Formation energy, effective electron mass and volume per atom of crystals that contain calcium

Calculated formation energy, effective electron mass and volume per atom for 9 crystals that contain calcium. Method PBEsol+D3, program SIESTA. The mean atomic mass needs no calculation and is given from the formula.

```
crystal             formation energy (eV/atom)  mean atomic mass (u)  electron mass (mₑ)  volume per atom (Å³)
Ca2AsBr (R-3m)                          −1.830                  58.7               0.405                26.474
Ca2MgCdI2N2 (Cmm2)                      −0.954                  62.3               0.269                25.096
Ca2MgHgI2N2 (Cmm2)                      −0.937                  73.4               0.371                25.087
Ca2AsCl (R-3m)                          −1.888                  47.6               0.419                24.994
Ca2MgZnI2N2 (Cmm2)                      −0.989                  56.5               0.272                23.743
Ca6Si2SO (C2/m)                         −1.384                  34.5               0.210                23.242
CaCdF4 (Pmmn)                           −3.210                  38.1               0.539                13.160
Ca4H7F (P-43m)                          −1.143                  15.5               0.503                12.691
SrCaO4 (I422)                           −2.121                  31.9               0.737                12.316
```

Ca2MgHgI2N2 has the highest formation energy in the table, −0.937 eV/atom. CaCdF4 has the lowest, −3.210 eV/atom. Crystals with a higher formation energy mostly have a smaller effective electron mass.

Counterexample: formation energy of Ca2MgHgI2N2 is higher than that of Ca6Si2SO (−0.937 eV/atom, −1.384 eV/atom), yet the effective electron mass of Ca2MgHgI2N2 is larger (0.371 mₑ, 0.210 mₑ). Mean formation energy: −0.960 eV/atom for the 3 crystals that contain iodine, −1.929 eV/atom for the others. Group series Ca2MgZnI2N2 −0.989 eV/atom, Ca2MgCdI2N2 −0.954 eV/atom, Ca2MgHgI2N2 −0.937 eV/atom: formation energy goes up at each step.